Calculated values of the density and volume per atom are reported here for 14 crystals that contain copper. All calculations were carried out in the unnamed code at the HSEsol level.

| crystal | structure | density (g/cm³) | volume per atom (Å³) |
|---|---|---|---|
| CuAg2Sn3 | R-3c | 8.4 | 21.05 |
| Cu3Ir | P6_3/mmc | 13.1 | 12.09 |
| Ti6TaCu4Mo | I4/mmm | 7.7 | 14.79 |
| Al2Ni5Cu | I4/mmm | 7.9 | 10.79 |
| AlCuO2 | P6_3/mmc | 5.2 | 9.73 |
| Cu3As | ReO3 type | 4.7 | 23.25 |
| Ga2Cu2SeS3 | C2 | 4.8 | 19.03 |
| CuAg5Sn6 | R-3 | 8.4 | 21.74 |
| GaCuS2 | I-42d | 4.5 | 18.31 |
| Al3CoNiCu | Amm2 | 6.0 | 12.10 |
| Ti3Co2Cu | P4/mmm | 7.0 | 12.87 |
| Cu5Au5Sn2 | P2 | 13.8 | 15.47 |
| Cu2GeTe3 | Imm2 | 6.2 | 26.06 |
| Ga2Cu2Se3S | C2 | 5.4 | 20.56 |

The lowest density was calculated for GaCuS2 and the highest for Cu5Au5Sn2, with values of 4.5 g/cm³ and 13.8 g/cm³ respectively. No clear relation between the density and the volume per atom is seen in this table. The mean atomic mass in u, divided by the volume per atom in Å³ and multiplied by 1.6605, gives the density in g/cm³. The mean density is 10.2 g/cm³ for the 3 crystals that contain tin and 6.6 g/cm³ for all others.